# Films that contain carbon: work function and surface energy

Here we have calculated the work function and surface energy for 8 films that contain carbon, using PBEsol as the method and VASP as the program, and collected the results in a table.

```
crystal        crystal structure   film  work function (eV)  surface energy (J/m²)
ZrTa4C5(100)                C2/m  9.1 Å                 4.5                    3.9
Sc3CoC4(010)                Immm  4.3 Å                 4.2                    2.4
Zr4P4C(100)               I4/mmm  6.9 Å                 4.1                    0.9
Zr5CN4(100)                 C2/m  4.7 Å                 3.9                    3.0
Nb2CN(11-20)                P3m1  8.1 Å                 3.9                    1.7
TiNbC2(11-20)               R-3m  7.7 Å                 3.9                    3.7
TiC(110)             zinc blende  5.0 Å                 3.5                    2.1
Nb2C(10-10)            CdI2 type  5.4 Å                 3.4                    3.3
```

Knowing the work function of a crystal in this table does not tell us much about its surface energy, since the two show no clear relation here. Reading down the column, we find that the surface energy is highest for ZrTa4C5(100), at 3.9 J/m², and lowest for Zr4P4C(100), at 0.9 J/m².